This table holds lattice parameter c and volume per atom of 6 crystals of space group P4/nmm that contain nitrogen, each computed with PBEsol using ABINIT 10.8.3.

| crystal | c (Å) | volume per atom (Å³) |
|---|---|---|
| AlNiBN | 6.51 | 9.2 |
| TaVN | 7.34 | 11.3 |
| LaNiBN | 7.36 | 12.6 |
| CaNiBN | 7.56 | 11.4 |
| TaMoN | 7.75 | 12.1 |
| TaNbN | 7.92 | 12.8 |

The lattice parameter c and the volume per atom tend to rise together, with some exceptions. Not every pair follows this. For CaNiBN the lattice parameter c is 7.56 Å, for LaNiBN it is 7.36 Å, yet the volume per atom of CaNiBN, at 11.4 Å³, is smaller than the 12.6 Å³ of LaNiBN. Of all entries, TaNbN has the largest lattice parameter c at 7.92 Å, while AlNiBN has the smallest at 6.51 Å. Of the entries, 3 contain boron. Their lattice parameter c averages 7.14 Å, that of the others 7.67 Å.